The following table gives the net spin moment per atom and degree of spin polarisation near the Fermi level for 13 crystals that contain silicon. These values come from PBE calculations carried out in SIESTA. Prior to these calculations, the structures were relaxed with PBEsol. The mean atomic mass is not a calculated result but follows directly from the chemical formula.

| crystal | structure | net moment per atom (μB) | degree of spin polarisation (%) | mean atomic mass (u) |
|---|---|---|---|---|
| MnFe2Si | Heusler | 0.8 | 98.0 | 48.68 |
| VNiSi | half-Heusler | 0.3 | 84.2 | 45.91 |
| Cd2MoSiO6 | Fm-3m | 0.2 | 75.8 | 44.48 |
| MnSi | P2_13 | 0.5 | 50.2 | 41.51 |
| CdFe2SiO6 | P-3m1 | 0.7 | 48.7 | 34.82 |
| Fe2NiSi | F-43m | 1.2 | 48.7 | 49.62 |
| Ca2FeMoSi2 | P-4m2 | 0.4 | 30.8 | 48.02 |
| Co3RuSi4 | R3 | 0.1 | 30.3 | 48.78 |
| TiMnSi2Pb2 | C2/m | 0.6 | 26.2 | 95.56 |
| LaMn2Si2 | I4/mmm | 0.7 | 8.8 | 60.99 |
| BaMnWSiO6 | F-43m | 0.4 | 5.8 | 50.02 |
| V3Ni4Si | Pm | 0.3 | 4.9 | 51.96 |
| CoIr5Si2Ge | Pm | 0.2 | 1.1 | 127.65 |

Crystals with a higher mean atomic mass tend to have a lower degree of spin polarisation near the Fermi level. The trend does not hold for MnFe2Si and CdFe2SiO6. Although the mean atomic mass of MnFe2Si is higher (48.68 u compared with 34.82 u), its degree of spin polarisation near the Fermi level is higher, at 98.0 % against 48.7 %. The degree of spin polarisation near the Fermi level is highest for MnFe2Si (98.0 %) and lowest for CoIr5Si2Ge (1.1 %).